### Calculated change in volume per atom and maximum gap near the Fermi level for point defects in crystals that contain caesium

The table below lists the change in volume per atom and maximum gap near the Fermi level of 14 point defects in crystals that contain caesium, which I calculated with PBEsol in the unnamed code.

| crystal | crystal structure | defect | change in volume (%) | max. gap near the Fermi level (eV) |
|---|---|---|---|---|
| Cs2SeBr6 | Fm-3m | Ba-doped, cell of 36 atoms | −3.80 | 1.6 |
| CsRbIn2Te4 | C2 | P-doped, cell of 32 atoms | −1.80 | 1.2 |
| Cs2TeCl6 | Fm-3m | In-doped, cell of 36 atoms | −1.45 | 2.6 |
| Cs3RbI2Br2 | R-3m | Se-doped, cell of 32 atoms | −0.93 | 3.1 |
| CsKAs2F12 | P-1 | 25% Si | −0.76 | 5.3 |
| Cs2PtIBr3 | Amm2 | Se-doped, cell of 28 atoms | −0.41 | 1.0 |
| CsHClF | Ima2 | Se-doped, cell of 32 atoms | 0.03 | 3.0 |
| CsIO3 | R3m | N-doped, cell of 45 atoms | 0.15 | 2.1 |
| CsAg3S2 | C2/m | 8.33% Cl | 0.59 | 0.2 |
| Cs3K2AgSb2 | R-3m | Cd-doped, cell of 32 atoms | 1.32 | 0.9 |
| CsAgC2 | P4_2/mmc | Si-doped, cell of 32 atoms | 1.38 | 1.6 |
| CsAuO | I4/mmm | 25% F | 3.17 | 0.7 |
| Cs3RbF4 | Pm-3m | Ba-doped, cell of 32 atoms | 3.55 | 4.9 |
| Cs2LiGaH4F2 | C2/m | Sn-doped, cell of 40 atoms | 4.28 | 1.5 |

I find the largest maximum gap near the Fermi level for CsKAs2F12 with 25% Si, 5.3 eV, and the smallest maximum gap near the Fermi level for CsAg3S2 with 8.33% Cl, 0.2 eV. Within this table, the maximum gap near the Fermi level does not follow the change in volume per atom in either direction. Mean maximum gap near the Fermi level: 3.7 eV for the 4 crystals that contain fluorine, 1.5 eV for the others.